This memo covers 11 point defects in crystals that contain selenium. For each one the table gives distance to the site's neighbours, maximum atomic spin moment and change in volume per atom, as calculated with r2SCAN+D3(BJ) in VASP 6.6.1.

```json
[
  {"crystal": "W5Te4Se2S4", "crystal structure": "Cm", "defect": "10% Sb", "mean distance to neighbours (Å)": 2.72, "max. spin moment of an atom (μB)": 0.36, "change in volume (%)": 3.5},
  {"crystal": "TiPtTe2Se2", "crystal structure": "P-3m1", "defect": "Al-doped, cell of 24 atoms", "mean distance to neighbours (Å)": 2.70, "max. spin moment of an atom (μB)": 0.04, "change in volume (%)": 1.1},
  {"crystal": "GaSe", "crystal structure": "P-6m2", "defect": "Nb-doped, cell of 32 atoms", "mean distance to neighbours (Å)": 2.53, "max. spin moment of an atom (μB)": 1.35, "change in volume (%)": 0.8},
  {"crystal": "Al2TeSe", "crystal structure": "P6_3mc", "defect": "Sb-doped, cell of 32 atoms", "mean distance to neighbours (Å)": 2.61, "max. spin moment of an atom (μB)": 0.17, "change in volume (%)": 0.8},
  {"crystal": "VWSe2S2", "crystal structure": "P3m1", "defect": "25% P", "mean distance to neighbours (Å)": 2.31, "max. spin moment of an atom (μB)": 1.03, "change in volume (%)": 0.1},
  {"crystal": "In2SeS", "crystal structure": "P6_3mc", "defect": "P-doped, cell of 32 atoms", "mean distance to neighbours (Å)": 2.51, "max. spin moment of an atom (μB)": 0.20, "change in volume (%)": -0.1},
  {"crystal": "WMoSe2S2", "crystal structure": "P-6m2", "defect": "11.1% Fe", "mean distance to neighbours (Å)": 2.32, "max. spin moment of an atom (μB)": 1.86, "change in volume (%)": -0.2},
  {"crystal": "Sn4SeS7", "crystal structure": "P3m1", "defect": "P-doped, cell of 36 atoms", "mean distance to neighbours (Å)": 2.57, "max. spin moment of an atom (μB)": 0.30, "change in volume (%)": -0.4},
  {"crystal": "Hf2Se3S", "crystal structure": "P3m1", "defect": "Nb-doped, cell of 24 atoms", "mean distance to neighbours (Å)": 2.57, "max. spin moment of an atom (μB)": 0.66, "change in volume (%)": -1.5},
  {"crystal": "VMoTe3Se", "crystal structure": "P3m1", "defect": "P-doped, cell of 24 atoms", "mean distance to neighbours (Å)": 2.38, "max. spin moment of an atom (μB)": 1.23, "change in volume (%)": -2.1},
  {"crystal": "ZrVSe2S2", "crystal structure": "P-3m1", "defect": "N-doped, cell of 24 atoms", "mean distance to neighbours (Å)": 2.06, "max. spin moment of an atom (μB)": 1.31, "change in volume (%)": -3.8}
]
```

- In most cases a larger distance to the site's neighbours goes along with a smaller maximum atomic spin moment.
- The trend breaks for Nb-doped GaSe and VWSe2S2 with 25% P. With 2.53 Å against 2.31 Å, the distance to the site's neighbours of Nb-doped GaSe is larger, while its maximum atomic spin moment of 1.35 μB is larger than the 1.03 μB of VWSe2S2 with 25% P.
- Nb-doped Hf2Se3S and P-doped In2SeS do not follow the trend either. The distance to the site's neighbours of Nb-doped Hf2Se3S is larger (2.57 Å versus 2.51 Å), while its maximum atomic spin moment is larger (0.66 μB versus 0.20 μB for P-doped In2SeS).
- The distance to the site's neighbours hardly differs between Nb-doped GaSe (2.53 Å) and P-doped In2SeS (2.51 Å), while the maximum atomic spin moment clearly does (1.35 μB and 0.20 μB).